Crystals with the hcp structure, lattice parameter c, mean nearest-neighbour distance and density

I calculated the lattice parameter c, mean nearest-neighbour distance and density of 10 crystals with the hcp structure with optB88-vdW in SIESTA, and the table below lists the results.

| crystal | c (Å) | mean nearest-neighbour distance (Å) | density (g/cm³) |
|---|---|---|---|
| Pb | 6.0226 | 3.5349 | 10.6 |
| Tl | 5.5502 | 3.4786 | 10.7 |
| Cd | 5.3441 | 3.0770 | 8.5 |
| Sc | 5.1114 | 3.1849 | 3.1 |
| Ag | 4.8062 | 2.9305 | 10.0 |
| Si | 4.7496 | 2.7547 | 3.0 |
| Ir | 4.4764 | 2.7473 | 21.6 |
| Ru | 4.3047 | 2.6696 | 12.0 |
| Cu | 4.2166 | 2.5439 | 8.9 |
| Fe | 3.8669 | 2.3998 | 9.1 |

- Where the mean nearest-neighbour distance is larger, the lattice parameter c tends to be larger too, with some exceptions.
- Compare Sc with Cd: the first has the larger mean nearest-neighbour distance (3.1849 Å against 3.0770 Å) and still the smaller lattice parameter c (5.1114 Å against 5.3441 Å).
- In this set the mean nearest-neighbour distance is smallest for Fe (2.3998 Å) and largest for Pb (3.5349 Å).